Crystals of space group R3m: density and volume per atom

Below are 11 crystals of space group R3m with their density and volume per atom. I computed every value in VASP 6.6.1 at the r2SCAN level.

```
crystal     density (g/cm³)  volume per atom (Å³)
In5As3N2                6.0                22.942
In2AsN                  6.2                21.492
B2AsP                   4.2                12.663
Ga6InSb7                5.5                29.758
CsIO3                   5.0                20.462
Si12GeSn                2.9                21.246
AlGa3TlAs5              5.6                24.243
GaInO3                  6.3                12.177
Al3InSb3N               4.9                24.541
Al2B3Sb5                5.1                22.491
CdHg3S4                 6.7                25.986
```

In this table I see no clear relation between the density and the volume per atom. Density is the mean atomic mass divided by the volume per atom. With the mass in u and the volume in Å³, multiplying by 1.6605 gives the density in g/cm³. In this table CdHg3S4 reaches the highest density, 6.7 g/cm³, while Si12GeSn has the lowest density, 2.9 g/cm³.